The table below lists the shear modulus and formation energy of 13 crystals of space group Cm, calculated with PET-OMAD-S in UPET.

| crystal | shear modulus (GPa) | formation energy (eV/atom) |
|---|---|---|
| Na2HgSnSe3S | 8.2 | -0.6048 |
| KNa3Ag8S6 | 14.0 | -0.4382 |
| Mg4Zn2Te3S3 | 15.7 | -0.8856 |
| Ga7Sb4As3 | 31.0 | -0.1863 |
| Al3Ga2Sb2As3 | 31.7 | -0.2431 |
| AlGa3InAs3P2 | 35.7 | -0.3348 |
| AlGa2As3 | 36.8 | -0.3479 |
| Al2In6AsN7 | 44.3 | -0.1999 |
| AlB2SbAsP | 57.2 | 0.0640 |
| Sc3Al2GaN6 | 64.7 | -1.4080 |
| TaNb3Al8 | 65.9 | -0.3186 |
| YSc2InN4 | 110.4 | -1.4323 |
| Ta5NbN3 | 122.5 | -1.0834 |

With 0.0640 eV/atom, the formation energy of AlB2SbAsP is the highest in this table. The formation energy of YSc2InN4, -1.4323 eV/atom, is the lowest. The formation energy does not follow the shear modulus in any clear way here. Compare Sc3Al2GaN6 and TaNb3Al8. Their shear modulus is almost equal, at 64.7 GPa and 65.9 GPa, while the formation energy is -1.4080 eV/atom for Sc3Al2GaN6 and -0.3186 eV/atom for TaNb3Al8. Averaged over the 6 crystals that contain arsenic, the formation energy comes to -0.2080 eV/atom. The other crystals average -0.8816 eV/atom.